A table of work function and density of states near the Fermi level for films that contain tantalum

The table below lists the work function and density of states near the Fermi level of 7 films that contain tantalum, all calculated with PBE in VASP.

| crystal | crystal structure | film | work function (eV) | DOS within 0.2 eV of the Fermi level (states/eV per atom) |
|---|---|---|---|---|
| TaWMoSi6(001) | – | 10 Å, Ta at the surface | 4.8 | 0.46 |
| Ta2RuW2Mo(010) | – | 14 Å, Ru at the surface | 4.4 | 0.65 |
| TaWSi2Ge2(100) | – | 8 Å, Ge at the surface | 4.3 | 0.68 |
| TaSiC2(11-20) | P3m1 | 6.4 Å | 4.1 | 0.28 |
| ZrTaW2Si4(010) | – | 10 Å, Ta at the surface | 4.1 | 0.89 |
| TiTaS2(100) | Imm2 | 8.2 Å | 3.8 | 0.81 |
| TaNbC2(110) | P4/mmm | 4.5 Å | 3.4 | 0.40 |

Of the crystals in the table, ZrTaW2Si4(010) has the highest density of states near the Fermi level, at 0.89 states/eV per atom, and TaSiC2(11-20) has the lowest, at 0.28 states/eV per atom. If you compare the density of states near the Fermi level with the work function, you will not find any clear pattern here.